Below are the maximum gap near the Fermi level and distance to the site's neighbours of 7 point defects in crystals that contain germanium. All values come from calculations with r2SCAN in the unnamed plane-wave code.

| crystal | crystal structure | defect | max. gap near the Fermi level (eV) | mean distance to neighbours (Å) |
|---|---|---|---|---|
| MgZnGe2O6 | R3 | H-doped, cell of 40 atoms | 3.821 | 2.03 |
| GeO2 | P4_2/mnm | In-doped, cell of 24 atoms | 2.334 | 2.08 |
| Ge3N4 | P6_3/m | 3.12% O | 2.295 | 1.92 |
| GeSb2Te4 | R3m | S-doped, cell of 28 atoms | 0.282 | 2.68 |
| Si5GeN8 | Pm | 20% Ga | 3.769 | 1.86 |
| SiGe5AsP5 | – | 10% S, sheet | 1.509 | 2.33 |
| ZnGeN2 | Pna2_1 | B-doped, cell of 32 atoms | 2.460 | 1.62 |

No crystal in the table has a distance to the site's neighbours above that of S-doped GeSb2Te4, which is 2.68 Å, and none has one below that of B-doped ZnGeN2, which is 1.62 Å. As a tendency, a larger distance to the site's neighbours goes with a smaller maximum gap near the Fermi level. A few crystals may depart from it. Compare H-doped MgZnGe2O6 with B-doped ZnGeN2: the distance to the site's neighbours is larger for H-doped MgZnGe2O6 (2.03 Å) than for B-doped ZnGeN2 (1.62 Å), while the maximum gap near the Fermi level of H-doped MgZnGe2O6 (3.821 eV) is larger than that of B-doped ZnGeN2 (2.460 eV). This is an exception to the tendency. Averaged over the 3 crystals that contain nitrogen, the distance to the site's neighbours comes to 1.80 Å, compared with 2.28 Å for the rest.